We ran rSCAN calculations in VASP on 14 crystals of space group P4/mmm and collected their minimum direct gaps in the table below. The crystal structures were relaxed beforehand with PBEsol, not with the method used for these values. We list the mean atomic mass for reference only, since it comes from the formula and not from the calculations.

```
crystal    minimum direct gap (eV)  mean atomic mass (u)
Sr2ZrHfO6                     4.33                 54.09
KZr2BiO6                      3.11                 52.65
NaZr2BiO6                     2.92                 51.04
ZrSnPb2O6                     2.91                 72.03
TiGe3O6                       2.31                 36.18
Sr2TiPbO6                     1.56                 52.63
TiSn3O6                       1.53                 50.00
ScInN2                        1.48                 46.95
Sr2NbAlO6                     1.47                 39.11
ZrTiSn2O6                     1.38                 47.25
Sc2AlInN4                     1.25                 35.97
NbAlPb2O6                     1.14                 63.03
TiPb3O6                       1.13                 76.55
Tl2SnPbI6                     0.66                149.61
```

As far as this table goes, the mean atomic mass and the minimum direct gap are not related in any obvious way.